## Table of lattice parameter c, formation energy and density for crystals of space group P2/m that contain iridium

We calculated the lattice parameter c, formation energy and density of 9 crystals of space group P2/m that contain iridium with r2SCAN in VASP. The results are collected in the table below.

```
crystal	c (Å)	formation energy (eV/atom)	density (g/cm³)
IrMo3O8	9.210	-1.807	7.48
IrRuMo2O8	9.455	-1.583	7.76
IrRu3O8	8.975	-1.161	8.21
CoNiIrRuSi8	6.858	-0.391	6.35
NiIrRu2Si8	6.912	-0.360	6.47
NiPdIrRuSi8	7.006	-0.348	6.41
NiPd2IrSi8	6.881	-0.304	6.37
Al6Cu2Ir	6.889	-0.295	5.43
Ta2Pd5Ir5	8.760	-0.272	17.19
```

When the crystals are compared by density, those with a higher density mostly also have a larger lattice parameter c. Compare Ta2Pd5Ir5 and IrMo3O8. Ta2Pd5Ir5 has the higher density, 17.19 g/cm³ against 7.48 g/cm³. Its lattice parameter c, however, is smaller: 8.760 Å against 9.210 Å. The mean lattice parameter c is 9.213 Å for the 3 crystals that contain oxygen and 7.218 Å for the crystals that do not.